A table of crystals that contain oxygen with their elastic constant C11 and elastic constant C33

The table below listed the elastic constant C11 and elastic constant C33 of 15 crystals that contain oxygen, all calculated with MACE-MPA-0 in MACE.

| crystal | C11 (GPa) | C33 (GPa) |
|---|---|---|
| AlSbO4 (I-4) | 43.0 | 30.69 |
| BeTeO4 (I-4) | 60.4 | 60.06 |
| Na2VBiO6 (R3) | 156.2 | 113.24 |
| La5LuO9 (R3) | 164.8 | 115.68 |
| Ca2InAuO4 (P4/mmm) | 216.2 | 123.60 |
| PdGeO2 (P4/mmm) | 333.4 | 124.54 |
| LaScTaNbO8 (I-4) | 202.1 | 164.65 |
| GeSnO4 (I-4m2) | 268.3 | 199.12 |
| Sr3HfRuO7 (I4mm) | 240.7 | 237.44 |
| Mg2TiSiO6 (R3) | 348.4 | 275.91 |
| KLaTiRuO6 (P4/mmm) | 256.4 | 293.32 |
| ZrHfNbGeO8 (I-4) | 370.9 | 309.55 |
| CsLiNb2O6 (P4/mmm) | 286.4 | 329.52 |
| LuYAl2O6 (P4/mmm) | 365.7 | 368.50 |
| YScAl2O6 (P4/mmm) | 367.2 | 382.21 |

- When the crystals were compared by elastic constant C11 and by elastic constant C33, a higher elastic constant C11 was mostly matched by a higher elastic constant C33.
- Comparing PdGeO2 with Sr3HfRuO7 gave a counterexample. The elastic constant C11 of PdGeO2, 333.4 GPa, was higher than that of Sr3HfRuO7, 240.7 GPa, whereas its elastic constant C33, 124.54 GPa, was lower than the 237.44 GPa found for Sr3HfRuO7.
- For the 3 entries that contain germanium, the mean elastic constant C11 came to 324.2 GPa, whereas the other entries gave 225.6 GPa.
- Reading down the column, we found the highest elastic constant C11 for ZrHfNbGeO8 (370.9 GPa) and the lowest elastic constant C11 for AlSbO4 (43.0 GPa).

It should be kept in mind that calculations like these do not show whether all of these crystals can be made. Some exist only on paper.